In the table that follows, each of 17 crystals of four elements is listed with its volume per atom, density and formation energy, as calculated in GPAW with PBEsol.

```
crystal      structure  volume per atom (Å³)  density (g/cm³)  formation energy (eV/atom)
La2CdGeO6       P4/mmm                 12.99             7.15                      -2.216
CsRbPb2Br6      P4/mmm                 40.23             4.59                      -1.382
CsNaGeCl6        F-43m                 29.31             2.78                      -1.337
CsNaPb2Br6      P4/mmm                 40.18             4.34                      -1.246
TiNbCN           I-4m2                 10.23             6.77                      -1.211
RbTl2BiI6        Fm-3m                 50.77             4.79                      -0.697
Ni2PdPtSi4          Pm                 13.31             8.29                      -0.623
HfTaVSi6            P2                 14.29             7.47                      -0.559
WMo2Si5Ge           Cm                 13.59             7.99                      -0.477
Ca2Y2Sb2C        P-6m2                 28.18             4.32                      -0.473
In2Ag2TeSe3         C2                 28.54             5.89                      -0.329
Ti2W2Si3Ge          Pm                 14.85             8.67                      -0.309
TiTaAl4Ni2        Pmm2                 14.25             6.62                      -0.308
Al3Ga2InTe6         Cm                 25.26             6.03                      -0.255
NiAgSe2S2         P2/m                 18.27             5.89                      -0.163
Ga3B3Sb4As2         Cm                 21.04             5.78                       0.159
Pt2Re2SnSb         R3m                 19.19            14.47                       0.631
```

Of all the crystals in the table, RbTl2BiI6 has the largest volume per atom, 50.77 Å³, and TiNbCN the smallest, 10.23 Å³. If we order the crystals by density, the volume per atom mostly decreases along the list, so a higher density tends to come with a smaller volume per atom. Pt2Re2SnSb and TiNbCN go against this tendency. Pt2Re2SnSb has the higher density (14.47 g/cm³ against 6.77 g/cm³), yet its volume per atom is larger: 19.19 Å³ against 10.23 Å³. The larger volume per atom of Pt2Re2SnSb would by itself lower its density, yet Pt2Re2SnSb is still denser than TiNbCN. What makes the difference is that its atoms are heavier on average, 167 u against 42 u, and since density is mean atomic mass divided by volume per atom, this is enough to reverse the order. Whether every crystal in the list can be made is not something these calculations reveal, and some of them exist only on paper.